The table below lists the ionisation energy, electron affinity and band gap of 11 sheets that contain sulfur, calculated with LDA in GPAW 26.7.0. The calculations start from structures previously relaxed with r2SCAN.

| crystal | ionisation energy (eV) | electron affinity (eV) | band gap (eV) |
|---|---|---|---|
| W2Te3S | 4.941 | 3.88 | 1.063 |
| Mo2TeSe2S | 5.484 | 4.14 | 1.344 |
| Al3Se2S | 6.062 | 4.19 | 1.872 |
| Pt3Te4S2 | 4.944 | 4.54 | 0.400 |
| Pt3Te2Se2S2 | 5.340 | 4.63 | 0.706 |
| BiSbTe2S | 5.454 | 4.77 | 0.683 |
| Bi2Sb2Te4SeS | 5.397 | 4.79 | 0.603 |
| SnSeS | 6.395 | 5.53 | 0.867 |
| ZrHfSn2S8 | 6.802 | 5.61 | 1.194 |
| HfTiS4 | 6.293 | 5.88 | 0.412 |
| HfSn3S8 | 6.789 | 6.13 | 0.654 |

In most cases, a crystal with a higher ionisation energy than another also has the larger electron affinity of the two. Compared with Pt3Te2Se2S2, Mo2TeSe2S has a higher ionisation energy (5.484 eV versus 5.340 eV) but a smaller electron affinity (4.14 eV versus 4.63 eV), contrary to the general pattern. Similarly, Al3Se2S has a higher ionisation energy than Bi2Sb2Te4SeS (6.062 eV and 5.397 eV, respectively), whereas its electron affinity is smaller, at 4.19 eV against 4.79 eV for Bi2Sb2Te4SeS. Averaged over the 6 crystals that contain tellurium, the ionisation energy is 5.260 eV. The remaining crystals give a mean of 6.468 eV. Values of the ionisation energy extend from 6.802 eV in the case of ZrHfSn2S8 to 4.941 eV in the case of W2Te3S.